# Computed volume per atom and band gap across crystals that contain zinc

For 17 crystals that contain zinc we calculated the volume per atom and band gap with r2SCAN in the unnamed plane-wave code, and the results are in the table below. Keep in mind that the mean atomic mass is worked out from the formula alone.

| crystal | structure | volume per atom (Å³) | band gap (eV) | mean atomic mass (u) |
|---|---|---|---|---|
| ZnAu | CsCl type | 15.610 | 0.00 | 131.2 |
| ZnCd2TeSe2 | Cm | 28.697 | 1.09 | 96.0 |
| Y4Zn2CuIr | R-3m | 21.346 | 0.00 | 92.8 |
| LaZn2 | P6/mmm | 22.789 | 0.00 | 89.9 |
| Zn3In3AsP2Te3 | Cm | 27.581 | 0.82 | 88.4 |
| Zn2Cd4Te3S3 | C2 | 27.784 | 1.06 | 88.3 |
| La4Mg3Zn | Im-3m | 30.048 | 0.00 | 86.7 |
| BaZn2Ni | R3m | 22.494 | 0.00 | 81.7 |
| Zn6As3BrCl2 | P31m | 24.694 | 0.00 | 64.0 |
| CdZnS2 | R3m | 22.372 | 1.79 | 60.5 |
| Mg2ZnIn | Imm2 | 20.871 | 0.00 | 57.2 |
| ZnSnO2 | C2/m | 13.352 | 0.00 | 54.0 |
| ZnIn2GeO6 | P-6m2 | 11.926 | 0.00 | 46.4 |
| MgZn2S3 | Pmm2 | 20.576 | 3.00 | 41.9 |
| ZnO | P4_2/mnm | 12.344 | 1.21 | 40.7 |
| LiZnP | half-Heusler | 15.475 | 1.58 | 34.4 |
| Zn2SiO4 | Pbam | 9.093 | 3.08 | 31.8 |

La4Mg3Zn comes out with the largest volume per atom, at 30.048 Å³, while Zn2SiO4 has the smallest volume per atom, at 9.093 Å³. On the whole, the volume per atom and the mean atomic mass go up together: a larger volume per atom tends to come with a higher mean atomic mass. Zn6As3BrCl2 and ZnAu do not follow this. The volume per atom of Zn6As3BrCl2 is larger (24.694 Å³ versus 15.610 Å³), but its mean atomic mass of 64.0 u is lower than the 131.2 u of ZnAu.